This table lists 10 elemental crystals together with their longitudinal speed of sound, volume per atom, transverse speed of sound and estimated Vickers hardness, each computed with MACE-MPA-0 as implemented in MACE 0.3.16.

```
crystal  structure  longitudinal speed of sound (km/s)  volume per atom (Å³)  transverse speed of sound (km/s)  estimated Vickers hardness (GPa)
Ge        P4_32_12                               4.532                  22.0                               2.6                               5.5
Si            Cmcm                               7.704                  21.7                               4.4                               6.2
C              R-3                              16.828                   5.5                              11.2                              68.5
Si         diamond                               8.158                  20.4                               4.6                               7.4
C          diamond                              16.018                   5.7                              10.7                              60.6
Sn         diamond                               3.027                  35.8                               1.4                               1.6
Si        P6_3/mmc                               8.328                  20.5                               4.8                               8.0
Ge         diamond                               5.019                  23.4                               2.9                               6.4
Si            Ia-3                               7.261                  18.4                               4.4                               7.5
Ge             R-3                               4.389                  21.6                               2.4                               4.7
```

A higher longitudinal speed of sound is, for the most part, accompanied by a higher transverse speed of sound.